# Calculated band gaps of crystals that contain oxygen

Using LDA as implemented in VASP 6.6.1, we obtain the band gaps of 7 crystals that contain oxygen, shown in the table. A relaxation with r2SCAN provides the crystal structures used here. The calculations do not produce the mean atomic mass, which follows from the chemical formula. Compared with measurement, band gaps from LDA are usually too small. Whether each of these crystals can actually be made lies outside what these calculations show, and some exist only on paper.

\begin{tabular}{lrrr}
\hline
crystal & structure & band gap (eV) & mean atomic mass (u) \\
\hline
Ba2CuO3 & Immm & 0.00 & 64.37 \\
TaNbW2O8 & Pm & 0.00 & 64.13 \\
In2O3 & Pbcn & 0.92 & 55.53 \\
YIn3O6 & R3 & 1.94 & 52.94 \\
Sr2RuSnO6 & I4/m & 0.00 & 49.10 \\
Sr2ZrSnO6 & I4/m & 4.08 & 48.12 \\
YAsO4 & I4\_1/amd & 3.90 & 37.97 \\
\hline
\end{tabular}

A larger band gap largely goes together with a lower mean atomic mass, though not for every pair of crystals. In2O3 departs from this trend: its band gap is larger than that of Sr2RuSnO6 (0.92 eV against 0.00 eV), yet its mean atomic mass is higher (55.53 u against 49.10 u).